### The density, formation energy and volume per atom of crystals of space group R-3m that contain nickel

I used the unnamed code with r2SCAN to calculate the density, formation energy and volume per atom for 17 crystals of space group R-3m that contain nickel. The table gives the values I obtained. I did not calculate the mean atomic mass, since it can be worked out from the chemical formula alone.

```
crystal      mean atomic mass (u)  density (g/cm³)  formation energy (eV/atom)  volume per atom (Å³)
HfNi3                        88.6           11.703                       -0.50                12.578
NiPd                         82.6           10.441                        0.03                13.130
NiAg                         83.3            9.943                        0.33                13.908
MnFe2Ni12Pd                  61.1            9.081                       -0.10                11.171
Ni3Pb2S2                     93.5            8.735                       -0.39                17.776
Ni3SnPbS2                    80.9            7.889                       -0.39                17.023
NiPdO2                       49.3            7.746                       -0.83                10.564
In2Ni3S2                     67.1            6.929                       -0.50                16.084
ZnNiSe2                      70.5            6.914                       -0.31                16.933
CoNiSe2                      68.9            6.336                       -0.04                18.056
HfNiSi4                      58.3            6.290                       -0.35                15.378
CoNi2RuSi8                   41.8            5.241                       -0.38                13.255
CoNiS2                       45.4            4.903                       -0.29                15.388
ZrNiSi4                      43.7            4.648                       -0.41                15.617
TiNiSi4                      36.5            4.147                       -0.35                14.609
Al2NiB6                      19.7            3.976                        0.00                 8.238
SrNiCl6                      44.9            3.059                       -1.37                24.359
```

Of all the crystals in the table, HfNi3 has the highest density (11.703 g/cm³) and SrNiCl6 the lowest (3.059 g/cm³). As far as I can see, the density tends to be higher where the mean atomic mass is higher, with some exceptions. For Ni3Pb2S2 and NiPd, the relation is reversed. The mean atomic mass of Ni3Pb2S2 is higher (93.5 u against 82.6 u), but its density is lower (8.735 g/cm³ against 10.441 g/cm³). Although the atoms of Ni3Pb2S2 are heavier, it is less dense than NiPd because they take up more room, 17.776 Å³ per atom against 13.130 Å³. Since density is the mean atomic mass over the volume per atom, this fully explains the difference. For TiNiSi4 4.147 g/cm³, ZrNiSi4 4.648 g/cm³, HfNiSi4 6.290 g/cm³, where only one element changes down a group, I found that the density goes up with each step.